**Basal-plane product of resistivity and mean free path and mean nearest-neighbour distance computed for crystals of three elements**

The following table reports the basal-plane product of resistivity and mean free path and mean nearest-neighbour distance of 9 crystals of three elements. All values were computed at the r2SCAN level with the unnamed code.

```
crystal            basal-plane product of resistivity and mean free path (×10⁻¹⁶ Ω m²)  mean nearest-neighbour distance (Å)
WSiC2 (R3m)                                                                       13.4                                 1.93
NbSiC2 (R3m)                                                                      15.3                                 1.96
WMoC (I-4m2)                                                                      12.3                                 2.08
VAlC2 (R-3m)                                                                      12.9                                 2.08
Zr2TiN3 (P-3m1)                                                                    8.5                                 2.22
Zr2TiC3 (P-3m1)                                                                   29.2                                 2.28
LuZrN2 (R-3m)                                                                     11.2                                 2.31
TaVSi (P4/nmm)                                                                    10.7                                 2.49
LaRu2Ge2 (I4/mmm)                                                                 26.3                                 2.62
```

The basal-plane product of resistivity and mean free path and the mean nearest-neighbour distance appear to be unrelated in this table. Of all entries, LaRu2Ge2 shows the largest mean nearest-neighbour distance, 2.62 Å, and WSiC2 the smallest, 1.93 Å.